For 7 films with (001) faces, I computed the mean nearest-neighbour distance and surface energy with UPET at the PET-OMAD-S level, and the results are collected in the following table.

\begin{tabular}{lrrrr}
\hline
crystal & crystal structure & film & mean nearest-neighbour distance (Å) & surface energy (J/m²) \\
\hline
PtSi(001) & Pnma & 9.0 Å & 2.411 & 1.679 \\
PdSn(001) & Pnma & 12.6 Å & 2.658 & 1.012 \\
MoGe2(001) & I4/mmm & 8.2 Å & 2.632 & 1.634 \\
InTe(001) & rock salt & 9.4 Å & 3.034 & 0.228 \\
NbW2Si6(001) & Fmmm & 13.7 Å & 2.577 & 2.263 \\
Ti2N(001) & rutile & 4.5 Å & 1.940 & 2.738 \\
NbC(001) & rock salt & 13.4 Å & 2.167 & 1.433 \\
\hline
\end{tabular}

Crystals with a larger mean nearest-neighbour distance mostly have a lower surface energy. NbW2Si6(001) does not fit this tendency: its mean nearest-neighbour distance is larger than that of NbC(001) (2.577 Å against 2.167 Å), yet its surface energy is higher (2.263 J/m² against 1.433 J/m²). InTe(001) has the largest mean nearest-neighbour distance in the table, at 3.034 Å, while Ti2N(001) has the smallest, at 1.940 Å.